Table of volume per atom and density for crystals of space group C2/m

Volume per atom and density, calculated with PET-OMAD-S+D3(BJ) in UPET, for 12 crystals of space group C2/m. Values are below. Mean atomic mass here is a formula value, not an output of the runs.

```json
[
  {"crystal": "BiSbTe3", "mean atomic mass (u)": 142.71, "volume per atom (Å³)": 30.578, "density (g/cm³)": 7.750},
  {"crystal": "BiSbTeSe2", "mean atomic mass (u)": 123.26, "volume per atom (Å³)": 27.262, "density (g/cm³)": 7.508},
  {"crystal": "TaAs2", "mean atomic mass (u)": 110.26, "volume per atom (Å³)": 17.066, "density (g/cm³)": 10.729},
  {"crystal": "In2O3", "mean atomic mass (u)": 55.53, "volume per atom (Å³)": 12.999, "density (g/cm³)": 7.093},
  {"crystal": "LuNbO4", "mean atomic mass (u)": 55.31, "volume per atom (Å³)": 14.593, "density (g/cm³)": 6.294},
  {"crystal": "ZrHf2TiO8", "mean atomic mass (u)": 52.01, "volume per atom (Å³)": 11.753, "density (g/cm³)": 7.348},
  {"crystal": "Y2Sc3InN6", "mean atomic mass (u)": 42.63, "volume per atom (Å³)": 12.126, "density (g/cm³)": 5.837},
  {"crystal": "Y2Sc3GaN6", "mean atomic mass (u)": 38.87, "volume per atom (Å³)": 11.670, "density (g/cm³)": 5.531},
  {"crystal": "NbGaO4", "mean atomic mass (u)": 37.77, "volume per atom (Å³)": 12.322, "density (g/cm³)": 5.090},
  {"crystal": "Y2Sc3AlN6", "mean atomic mass (u)": 35.31, "volume per atom (Å³)": 11.487, "density (g/cm³)": 5.104},
  {"crystal": "Si3SnO8", "mean atomic mass (u)": 27.58, "volume per atom (Å³)": 8.720, "density (g/cm³)": 5.252},
  {"crystal": "LiCuO2", "mean atomic mass (u)": 25.62, "volume per atom (Å³)": 8.825, "density (g/cm³)": 4.821}
]
```

The volume per atom of BiSbTe3 is the largest here, 30.578 Å³. That of Si3SnO8 is the smallest, 8.720 Å³. Crystals with a larger volume per atom mostly have a higher mean atomic mass too. Not without exceptions. Not all pairs follow. For NbGaO4, volume per atom is 12.322 Å³ and mean atomic mass is 37.77 u. For ZrHf2TiO8, volume per atom is 11.753 Å³ and mean atomic mass is 52.01 u. So the larger volume per atom comes with the lower mean atomic mass here. The 6 crystals that contain oxygen average 11.535 Å³ in volume per atom. The others average 18.365 Å³. One element changes down a group: Y2Sc3AlN6 11.487 Å³, Y2Sc3GaN6 11.670 Å³, Y2Sc3InN6 12.126 Å³. Volume per atom rises at each step.